Calculated density and volume per atom for elemental crystals

Below are 16 elemental crystals. Their density and volume per atom come from PBEsol calculations carried out in the unnamed plane-wave code.

```json
[
  {"crystal": "Cd", "structure": "P6_3/mmc", "density (g/cm³)": 8.9, "volume per atom (Å³)": 20.9},
  {"crystal": "Si", "structure": "bcc", "density (g/cm³)": 3.3, "volume per atom (Å³)": 14.2},
  {"crystal": "Yb", "structure": "P6_3/mmc", "density (g/cm³)": 8.8, "volume per atom (Å³)": 32.5},
  {"crystal": "Ba", "structure": "Cmmm", "density (g/cm³)": 2.8, "volume per atom (Å³)": 81.3},
  {"crystal": "Pt", "structure": "bcc", "density (g/cm³)": 21.3, "volume per atom (Å³)": 15.2},
  {"crystal": "Hf", "structure": "Pm-3n", "density (g/cm³)": 13.8, "volume per atom (Å³)": 21.4},
  {"crystal": "Be", "structure": "Pm-3m", "density (g/cm³)": 1.5, "volume per atom (Å³)": 10.2},
  {"crystal": "Yb", "structure": "Pm-3m", "density (g/cm³)": 8.4, "volume per atom (Å³)": 34.3},
  {"crystal": "Se", "structure": "P-1", "density (g/cm³)": 4.3, "volume per atom (Å³)": 30.4},
  {"crystal": "Co", "structure": "I4/mmm", "density (g/cm³)": 8.6, "volume per atom (Å³)": 11.3},
  {"crystal": "Co", "structure": "Cmcm", "density (g/cm³)": 9.4, "volume per atom (Å³)": 10.4},
  {"crystal": "Te", "structure": "R-3m", "density (g/cm³)": 6.8, "volume per atom (Å³)": 31.3},
  {"crystal": "Mn", "structure": "fcc", "density (g/cm³)": 8.8, "volume per atom (Å³)": 10.3},
  {"crystal": "P", "structure": "I4_132", "density (g/cm³)": 1.9, "volume per atom (Å³)": 27.6},
  {"crystal": "Cr", "structure": "R-3m", "density (g/cm³)": 6.5, "volume per atom (Å³)": 13.3},
  {"crystal": "Mg", "structure": "fcc", "density (g/cm³)": 1.8, "volume per atom (Å³)": 22.7}
]
```

Sorting the crystals by volume per atom gives no clear pattern in their density. The density of a crystal equals its mean atomic mass over its volume per atom. For mass in u and volume in Å³, the factor 1.6605 converts the ratio to g/cm³.